**Elastic constant C13 and elastic constant C44 across crystals of space group P4mm that contain nickel**

Let's start with the table. It has 7 crystals of space group P4mm that contain nickel, and the elastic constant C13 and elastic constant C44 for each come from calculations with PBE in VASP. It is worth keeping in mind that some of these crystals exist only on paper. The calculations say nothing about whether each one can actually be made.

| crystal | C13 (GPa) | C44 (GPa) |
|---|---|---|
| NiPtRu2 | 186.8 | 152.2 |
| FeNiPtMo | 157.4 | 133.1 |
| Al3NiRhIr | 171.8 | 117.5 |
| ZnAl3FeNi3 | 133.7 | 114.8 |
| MnAlNiPd | 143.2 | 94.2 |
| AlNiAgPt | 137.3 | 79.3 |
| TiZn2Ni2Au | 126.9 | 71.8 |

The elastic constant C44 spans from 71.8 GPa for TiZn2Ni2Au up to 152.2 GPa for NiPtRu2. If you sort by elastic constant C44, you'll see that the elastic constant C13 mostly goes up along with it, so a higher elastic constant C44 tends to come with a higher elastic constant C13. Not every crystal fits, though. FeNiPtMo has an elastic constant C44 of 133.1 GPa against 117.5 GPa for Al3NiRhIr, but its elastic constant C13, at 157.4 GPa, is lower than the 171.8 GPa of Al3NiRhIr.